Calculated maximum atomic spin moment, degree of spin polarisation near the Fermi level and formation energy of crystals of three elements

Below are 11 crystals of three elements with their maximum atomic spin moment, degree of spin polarisation near the Fermi level and formation energy, as calculated using SIESTA with PBE.

<table>
<tr><th>crystal</th><th>structure</th><th>max. spin moment of an atom (μB)</th><th>degree of spin polarisation (%)</th><th>formation energy (eV/atom)</th></tr>
<tr><td>Ag2Ir3Ru5</td><td>Cmmm</td><td>0.5</td><td>0</td><td>0.3943</td></tr>
<tr><td>Mn2Co3Ni3</td><td>P-4m2</td><td>2.9</td><td>6</td><td>−0.0032</td></tr>
<tr><td>Co3Ir2Ru</td><td>P3m1</td><td>1.7</td><td>10</td><td>0.0809</td></tr>
<tr><td>Co3Rh2Ru</td><td>P3m1</td><td>1.8</td><td>14</td><td>0.0763</td></tr>
<tr><td>CrW3N4</td><td>R-3m</td><td>2.7</td><td>18</td><td>−0.2475</td></tr>
<tr><td>Ni2AgIr3</td><td>P3m1</td><td>0.8</td><td>21</td><td>0.1868</td></tr>
<tr><td>CoNi2Ru</td><td>Cc</td><td>1.6</td><td>33</td><td>0.1015</td></tr>
<tr><td>FePd2Pt</td><td>Pmmm</td><td>3.3</td><td>41</td><td>−0.1147</td></tr>
<tr><td>FeCuSe2</td><td>P3m1</td><td>3.5</td><td>43</td><td>−0.0348</td></tr>
<tr><td>LaFeSe3</td><td>cubic perovskite</td><td>2.7</td><td>71</td><td>−0.9013</td></tr>
<tr><td>NiAuO2</td><td>P6_3/mmc</td><td>0.8</td><td>76</td><td>−0.6026</td></tr>
</table>

- Where formation energy is higher, degree of spin polarisation near the Fermi level is usually lower.
- One exception: Ni2AgIr3 has the higher formation energy (0.1868 eV/atom against −0.0032 eV/atom for Mn2Co3Ni3), yet its degree of spin polarisation near the Fermi level (21 %) is higher than that of Mn2Co3Ni3 (6 %).
- The same break in the pattern appears for CoNi2Ru and Co3Rh2Ru. CoNi2Ru's formation energy is higher, at 0.1015 eV/atom against 0.0763 eV/atom, whereas CoNi2Ru's degree of spin polarisation near the Fermi level is higher, at 33 % against 14 %.
- At the top of the degree of spin polarisation near the Fermi level range sits NiAuO2 with 76 %. At the bottom is Ag2Ir3Ru5 with 0 %.
- Mean degree of spin polarisation near the Fermi level: 52 % for the 3 crystals that contain iron, 22 % for all others.